Table of band gaps for crystals that contain oxygen

We calculated the band gaps of 12 crystals that contain oxygen. The method was PBEsol, and the program was GPAW 26.7.0. Before these calculations, all structures had been relaxed with PBE. Note one point about the mean atomic mass. It is taken from the formula, not calculated.

```
crystal           mean atomic mass (u)  band gap (eV)
Ru3WO8 (P2/m)                     51.3           0.00
LaAlO3 (P3m1)                     42.8           1.98
Mn2SO (R-3m)                      39.5           0.36
MnPO4 (Cmcm)                      25.0           0.00
MgCdGe2O4 (Pm)                    43.2           1.90
ZrHfTi2O8 (P422)                  41.1           2.90
AlRuBi2O6 (R3)                    64.2           0.00
Mg5ZnO6 (P2/m)                    23.6           3.35
TiC3O8 (C2/m)                     17.7           0.16
ZrHfO4 (Pc)                       55.6           3.73
CoBiO3 (P4mm)                     63.2           0.00
MgNb2O6 (Cmmm)                    34.0           2.23
```

Of the crystals here, 3 contain magnesium. For them the mean band gap is 2.49 eV, against 1.01 eV for the others. Knowing the band gap of a crystal here does not tell us much about its mean atomic mass.

Measured band gaps are usually larger than those from PBEsol. Not every crystal here may be possible to make. Calculations of this kind cannot tell, and some are known only on paper.